This table contains 9 crystals that contain germanium with their densities of states near the Fermi level, calculated with TPSS in VASP 6.6.1. Crystal structures were relaxed with PBEsol before these calculations. The mean atomic mass is not a calculated result. It follows from the chemical formula.

```
crystal,mean atomic mass (u),DOS within 0.2 eV of the Fermi level (states/eV per atom)
Pt2Ge (P6_3/mmc),154.3,0.53
Nb6GePb (P-6m2),104.7,1.08
LaGe2 (CdI2 type),94.7,0.60
Ta2Nb2Si3Ge (Pm),88.1,0.39
CoPdSiGe (Pmn2_1),66.5,0.33
TiGe2 (Fddd),64.4,0.35
Fe2GeP (P-6m2),53.8,0.87
Si3GeSnC3 (R3m),39.0,0.14
GeH4 (Cmcm),15.3,0.14
```

Mean density of states near the Fermi level: 0.29 states/eV per atom for the 3 crystals that contain silicon, 0.59 states/eV per atom for the rest. A higher density of states near the Fermi level mostly goes with a higher mean atomic mass. One exception: density of states near the Fermi level is 0.87 states/eV per atom for Fe2GeP and 0.39 states/eV per atom for Ta2Nb2Si3Ge, while mean atomic mass is 53.8 u for Fe2GeP and 88.1 u for Ta2Nb2Si3Ge, so the mean atomic mass of Fe2GeP is lower despite its higher density of states near the Fermi level.